Computed formation energy and mean nearest-neighbour distance of some crystals of four elements

Calculations with HSE06+D3(BJ) in the unnamed code give the formation energy and mean nearest-neighbour distance of the 8 crystals of four elements collected in the table. Unlike the other columns, the mean atomic mass was not calculated but taken from the formula.

```
crystal,formation energy (eV/atom),mean atomic mass (u),mean nearest-neighbour distance (Å)
PH13C16O2 (P-1),-0.1283,8.4,1.18
TeH4CN2 (P2_1/c),-0.0779,21.5,1.19
As2TeH4C (P2_1/c),0.5804,36.7,1.59
AgCNO (P2_1/m),-0.2132,37.5,1.42
AlGa2InO6 (Cm),-2.1064,37.7,1.86
AgCSN (P2_1/m),0.2730,41.5,1.61
GaInSeS2 (Cmc2_1),-0.8131,65.5,2.34
Zn2SiGeSe6 (R3),-0.4056,70.5,2.39
```

Of all the crystals listed, Zn2SiGeSe6 has the largest mean nearest-neighbour distance (2.39 Å) and PH13C16O2 the smallest (1.18 Å). Crystals with a larger mean nearest-neighbour distance mostly have a higher mean atomic mass as well. Compare As2TeH4C with AgCNO. The mean nearest-neighbour distance of As2TeH4C is 1.59 Å, that of AgCNO 1.42 Å, and yet the mean atomic mass of As2TeH4C (36.7 u) is lower than that of AgCNO (37.5 u).